## Table of band gap, electron affinity and ionisation energy for films that contain nitrogen

For 8 films that contain nitrogen, I calculated the band gap, electron affinity and ionisation energy with r2SCAN in GPAW 26.7.0, and the results are in the table below. For the geometries, I used structures relaxed with PBEsol.

| crystal | crystal structure | film | band gap (eV) | electron affinity (eV) | ionisation energy (eV) |
|---|---|---|---|---|---|
| YScN2(110) | P4/mmm | 11.7 Å | 0.4 | 2.909 | 3.29 |
| YSc2N3(010) | Immm | 6.9 Å | 0.6 | 2.878 | 3.44 |
| InN(110) | zinc blende | 7.1 Å | 0.8 | 4.645 | 5.46 |
| AlGaAsN(11-20) | P3m1 | 7.0 Å | 1.3 | 3.766 | 5.09 |
| Ga3AlN4(010) | Cm | 4.7 Å | 1.9 | 3.844 | 5.76 |
| GaN(110) | zinc blende | 7.9 Å | 2.0 | 4.004 | 6.03 |
| GaAlN2(11-20) | P3m1 | 7.9 Å | 2.7 | 3.272 | 5.93 |
| AlN(10-10) | wurtzite | 16.2 Å | 3.3 | 2.569 | 5.86 |

Crystals with a higher ionisation energy mostly have a larger band gap as well, though not in every case. Compare GaN(110) with AlN(10-10). The ionisation energy of GaN(110) is higher (6.03 eV against 5.86 eV), and still its band gap of 2.0 eV is smaller than that of AlN(10-10), which is 3.3 eV. GaN(110) has the highest ionisation energy in the table, at 6.03 eV, and YScN2(110) the lowest, at 3.29 eV. On average, the ionisation energy is 5.70 eV for the 4 crystals that contain gallium and 4.51 eV for the others.